## Calculated densities of states near the Fermi level for crystals that contain sulfur

We ran r2SCAN calculations in the unnamed code on 8 crystals that contain sulfur, and the table shows the resulting densities of states near the Fermi level. The crystal structures used here had been relaxed beforehand with PBE+D3(BJ). While the other values are calculated, the mean atomic mass is read off from the composition given by the formula.

| crystal | structure | DOS within 0.2 eV of the Fermi level (states/eV per atom) | mean atomic mass (u) |
|---|---|---|---|
| NbWS4 | Pm | 0.4 | 67.50 |
| CaS3N | R-3 | 0.1 | 30.05 |
| Pt2TeSe2S | P3m1 | 0.5 | 117.96 |
| TiSeS | P3m1 | 0.2 | 52.97 |
| ReMoSe2S2 | P3m1 | 0.5 | 84.04 |
| Cr2MoS6 | C2/m | 0.5 | 43.59 |
| NbWSeS3 | P3m1 | 0.4 | 75.32 |
| TaNbSe3S | P3m1 | 0.8 | 90.47 |

- The density of states near the Fermi level ranges from 0.1 states/eV per atom for CaS3N up to 0.8 states/eV per atom for TaNbSe3S.
- On the whole, the mean atomic mass follows the density of states near the Fermi level: where the density of states near the Fermi level is higher, the mean atomic mass tends to be higher too.
- The tendency does not hold for Cr2MoS6 and NbWSeS3. Although the density of states near the Fermi level of Cr2MoS6 is higher (0.5 states/eV per atom against 0.4 states/eV per atom), its mean atomic mass is lower than that of NbWSeS3 (43.59 u against 75.32 u).